I ran PBEsol calculations in Quantum ESPRESSO 7.5 for 13 silicon vacancies, and the table gives their maximum shift of a host atom and defect formation energy.

| crystal | crystal structure | defect | max. shift of a host atom (Å) | defect formation energy (eV) |
|---|---|---|---|---|
| BaSi2 | P6/mmm | Si vacancy, cell of 35 atoms | 0.090 | -0.27 |
| Si | R-3 | Si vacancy (site 2 of 2), cell of 31 atoms | 0.716 | 2.42 |
| SiP2 | Pa-3 | Si vacancy, cell of 23 atoms | 0.115 | 2.52 |
| ZrTiSi4 | F222 | Si vacancy (next to 9 Si, 3 Ti and 2 Zr), cell of 35 atoms | 1.284 | 2.53 |
| NbSi2C3 | P3m1 | Si vacancy (site 1 of 2), cell of 23 atoms | 0.251 | 5.93 |
| SiC | zinc blende | Si vacancy, cell of 53 atoms | 0.176 | 7.19 |
| ZrSi5N8 | I-4 | Si vacancy (site 1 of 2), cell of 27 atoms | 0.834 | 7.48 |
| Si5GeN8 | I-4 | Si vacancy (site 2 of 2), cell of 27 atoms | 0.228 | 10.51 |
| SrSiO3 | cubic perovskite | Si vacancy, cell of 39 atoms | 0.180 | 11.04 |
| Si2GeN4 | Pm | Si vacancy (site 4 of 4), cell of 27 atoms | 0.202 | 11.76 |
| Si9Ge3N16 | P1 | Si vacancy (site 7 of 9), cell of 27 atoms | 0.292 | 12.03 |
| HfSiO4 | Cmmm | Si vacancy, cell of 23 atoms | 0.650 | 12.38 |
| Si2CO6 | C2 | Si vacancy, cell of 35 atoms | 0.350 | 14.77 |

Knowing the defect formation energy of a crystal in this set says little about its maximum shift of a host atom. The maximum shift of a host atom is largest for the Si vacancy in ZrTiSi4 (1.284 Å) and smallest for the Si vacancy in BaSi2 (0.090 Å). Although the Si vacancy in SiP2 and the Si vacancy in ZrTiSi4 match closely in defect formation energy (2.52 eV against 2.53 eV), their maximum shift of a host atom is clearly different (0.115 Å against 1.284 Å). I treat the defects as neutral and give their energies for atoms exchanged with the pure elements.